Calculations with rev-vdW-DF2 in VASP 6.6.1 gave maximum shift of a host atom and defect formation energy for 7 tungsten interstitials. The table collects the results.

```
crystal      crystal structure                                                                       defect  max. shift of a host atom (Å)  defect formation energy (eV)
TaWTeS3                   P3m1                                             W interstitial, cell of 25 atoms                          3.046                          0.97
Nb2WMoSe8                 Pmm2                                             W interstitial, cell of 25 atoms                          1.012                          1.97
WTe2                  P6_3/mmc                                             W interstitial, cell of 25 atoms                          1.502                          3.46
W2Te3Se                   P3m1                                             W interstitial, cell of 25 atoms                          1.360                          4.05
WMoTe2Se2                 P3m1  W interstitial, +2.25% biaxial strain in the (0001) plane, cell of 25 atoms                          0.445                          4.34
W2Mo2Te3Se5                 Cm                                             W interstitial, cell of 25 atoms                          1.168                          4.57
W4Se7S                    P3m1                                             W interstitial, cell of 37 atoms                          1.961                          4.58
```

Across this table, knowing the defect formation energy of a crystal says little about its maximum shift of a host atom. At 3.046 Å, the W interstitial in TaWTeS3 has the largest maximum shift of a host atom in the table. At the other end stands the W interstitial in WMoTe2Se2, with 0.445 Å.